Computed values for films that contain carbon: density of states near the Fermi level and work function

For 10 films that contain carbon I ran PW91 calculations in GPAW. The table shows the resulting density of states near the Fermi level and work function. The crystal structures come from a prior PBE relaxation.

```
crystal	crystal structure	film	DOS within 0.2 eV of the Fermi level (states/eV per atom)	work function (eV)
ZrTiC2(001)	–	9 Å, Zr at the surface	0.21	3.59
TaVC(11-20)	P3m1	7.6 Å	0.79	3.61
TaNb2C3(001)	I4/mmm	20.2 Å	0.33	3.75
Ta2NbC3(110)	–	10 Å, Nb at the surface	0.36	3.90
HfTiC2(001)	–	9 Å, Hf at the surface	0.19	3.92
TaNbC2(11-20)	P-6m2	4.7 Å	0.81	4.22
TiC(001)	–	9 Å, Ti at the surface	0.17	4.48
Ta3CN2(010)	Amm2	9.2 Å	0.49	4.55
TaWSi2GeC(100)	–	8 Å, C at the surface	0.52	4.55
Si3Ge4C(11-20)	P3m1	5.7 Å	0.25	4.75
```

Of all the entries, Si3Ge4C(11-20) comes out with the largest work function (4.75 eV), while the smallest work function belongs to ZrTiC2(001) (3.59 eV). In this set, the work function and the density of states near the Fermi level don't seem to be connected in any obvious way. The work function of ZrTiC2(001) (3.59 eV) is very close to that of TaVC(11-20) (3.61 eV). Their density of states near the Fermi level is not: I get 0.21 states/eV per atom and 0.79 states/eV per atom.